Here are the Poisson's ratio, elastic constant C44, shear modulus and elastic constant C12 I got for 7 crystals that contain selenium. All values were calculated in the chgnet package with CHGNet 0.3.0+D3(BJ).

\begin{tabular}{lrrrr}
\hline
crystal & Poisson's ratio & C44 (GPa) & shear modulus (GPa) & C12 (GPa) \\
\hline
Mg2SeS (R3m) & 0.4461 & 3.84 & 5 & 38.7 \\
Hg2SeS (R3m) & 0.4181 & 7.13 & 9 & 46.0 \\
MgZnSeS (P3m1) & 0.4142 & 6.84 & 10 & 50.5 \\
HfSe2 (CdI2 type) & 0.3373 & 7.03 & 11 & 20.4 \\
ZnCdSeS (P3m1) & 0.3907 & 9.10 & 14 & 44.5 \\
Zn2SeS (R3m) & 0.4178 & 12.55 & 15 & 69.2 \\
Al2SeS (P-3m1) & 0.3598 & 9.98 & 17 & 54.0 \\
\hline
\end{tabular}

The elastic constant C12 ranged from 20.4 GPa for HfSe2 up to 69.2 GPa for Zn2SeS. There was a general tendency for a higher elastic constant C44 to go with a higher elastic constant C12. ZnCdSeS and MgZnSeS did not fit this. The elastic constant C44 of ZnCdSeS was higher (9.10 GPa against 6.84 GPa), but its elastic constant C12 was lower, 44.5 GPa against 50.5 GPa. With almost equal elastic constant C44, 7.13 GPa for Hg2SeS and 7.03 GPa for HfSe2, the two still differed clearly in elastic constant C12, 46.0 GPa against 20.4 GPa.